This memo reports volume per atom, elastic constant C44 and elastic constant C12 for 12 crystals that contain silicon. All values come from PET-OMAD-S calculations in UPET.

```
crystal     structure  volume per atom (Å³)  C44 (GPa)  C12 (GPa)
Si5Ge2Sn3         R3m                  24.4      14.51      43.79
SiSn         P6_3/mmc                  26.8      26.03      44.07
Cd2SiGeP4         I-4                  21.5      46.17      60.97
CaSi2          P4_132                  21.1      24.43      61.18
Li4HgRh2Si        R3m                  13.4      18.52      70.40
Hf2Si2SeS        P4mm                  16.9      83.95      94.27
ZrNi2Si2       I4/mmm                  13.4      89.98     105.66
HgSiN2            R3m                  12.2      45.42     107.58
Si6GeC7           R3m                  10.6     144.15     109.05
Pt6Si2Ge        P-62m                  14.6      84.49     224.12
HfSi5N8         F-43m                   9.2     190.30     234.15
TiPt6Si2        P-62m                  14.7      93.31     244.72
```

- The volume per atom ranges from 9.2 Å³ for HfSi5N8 up to 26.8 Å³ for SiSn.
- A higher elastic constant C12 usually goes with a smaller volume per atom in this set.
- One exception is TiPt6Si2 compared with HgSiN2. Its elastic constant C12 is higher (244.72 GPa against 107.58 GPa), while its volume per atom is larger (14.7 Å³ against 12.2 Å³).